For 11 crystals that contain germanium, we calculated the Debye temperature, elastic constant C44 and minimum optical phonon frequency using PBE as implemented in the unnamed code, and the results are collected here.

| crystal | elastic Debye temperature (K) | C44 (GPa) | min. optical phonon at Γ (cm⁻¹) |
|---|---|---|---|
| Hf3Ge3N8 (P-6) | 322.7 | 35 | 67 |
| CaSiGe (R3m) | 410.5 | 40 | 144 |
| Ge3Sn3N8 (P-6) | 414.6 | 45 | −74 |
| ZrGeTe (P4/nmm) | 242.3 | 47 | 74 |
| GeSnN2 (R-3m) | 440.6 | 54 | −154 |
| Zn4SiGeO8 (I-4) | 431.9 | 61 | 96 |
| HfGeN2 (R-3m) | 463.2 | 72 | −160 |
| Ta4Co7Ge6 (Im-3m) | 388.1 | 97 | 11 |
| HfGeO4 (I4_1md) | 524.8 | 105 | 63 |
| GeO2 (rutile) | 703.9 | 130 | 151 |
| Si5GeC4 (I-4) | 891.8 | 176 | 219 |

The elastic constant C44 and the Debye temperature broadly rise together: where the elastic constant C44 is higher, the Debye temperature is mostly higher. An exception appears for Ta4Co7Ge6 and GeSnN2, where Ta4Co7Ge6 has the higher elastic constant C44 (97 GPa against 54 GPa) but a lower Debye temperature (388.1 K against 440.6 K). In this set, the Debye temperature spans 242.3 K (ZrGeTe) to 891.8 K (Si5GeC4).

Negative entries in the table of phonon frequencies stand for imaginary frequencies. Where they occur, the structure is not stable in the form considered.